Crystals that contain fluorine: band gaps

For 11 crystals that contain fluorine I ran optB88-vdW calculations in CP2K 2026.2. The table shows the resulting band gaps. Before these calculations, the geometries had already been relaxed with PBEsol. The mean atomic mass column comes straight from the chemical formula, not from the calculations.

| crystal | structure | band gap (eV) | mean atomic mass (u) |
|---|---|---|---|
| CsScF4 | I-4m2 | 6.676 | 42.3 |
| Li3HF2 | C2/c | 6.620 | 10.0 |
| BaCaF4 | R-3m | 6.444 | 42.2 |
| Li2HF | C2/m | 5.391 | 8.5 |
| Rb2HgBiF6 | Fm-3m | 0.000 | 69.4 |
| K2HgBiF6 | Fm-3m | 0.000 | 60.2 |
| LiF | rock salt | 9.355 | 13.0 |
| Tl2HgBiF6 | Fm-3m | 0.000 | 93.2 |
| Hg2PF | R3m | 0.000 | 112.8 |
| Li6H5F | C2/m | 4.417 | 5.5 |
| Cs2HgBiF6 | Fm-3m | 0.000 | 78.9 |

I get a mean band gap of 0.000 eV for the 5 crystals that contain mercury and 6.484 eV for all others. In general, the mean atomic mass goes down as the band gap goes up. Where the band gap is larger, the mean atomic mass tends to be lower. I'd point to CsScF4 and Li6H5F as one exception. The band gap is 6.676 eV for CsScF4 and 4.417 eV for Li6H5F, while the mean atomic mass is 42.3 u for CsScF4 and 5.5 u for Li6H5F, so the mean atomic mass of CsScF4 is higher despite its larger band gap.